The table below collects the Grüneisen parameter, elastic constant C11, elastic constant C13 and longitudinal speed of sound for 10 crystals of space group R3m, computed with PBEsol in VASP 6.6.1.

```
crystal,Grüneisen parameter at 300 K,C11 (GPa),C13 (GPa),longitudinal speed of sound (km/s)
Al2CuAg,2.3,151,76.0,5.15
AlBP2,0.7,197,53.0,8.82
InBAs2,0.6,99,51.5,4.57
CdPbTeSe,2.2,84,44.1,3.27
ZnCdSe2,0.7,87,39.0,3.90
GaInAsP,0.7,122,35.8,4.81
Cd2TeS,0.6,73,34.5,3.55
In2SbAs,0.7,82,28.2,3.72
HgCdTe2,0.6,65,28.2,2.97
K4ZnAsP,1.2,32,8.2,3.60
```

If we look down the longitudinal speed of sound column, AlBP2 has the highest longitudinal speed of sound, 8.82 km/s, while HgCdTe2 has the lowest longitudinal speed of sound, 2.97 km/s. As a rough rule in this table, a higher longitudinal speed of sound goes along with a higher elastic constant C11, with some exceptions. Take K4ZnAsP and CdPbTeSe, though. The longitudinal speed of sound of K4ZnAsP is higher, 3.60 km/s to 3.27 km/s, but its elastic constant C11, at 32 GPa, is lower than the 84 GPa of CdPbTeSe. Here's one grouping: 3 crystals that contain phosphorus, with a mean longitudinal speed of sound of 5.74 km/s, and the others, with a mean of 3.88 km/s.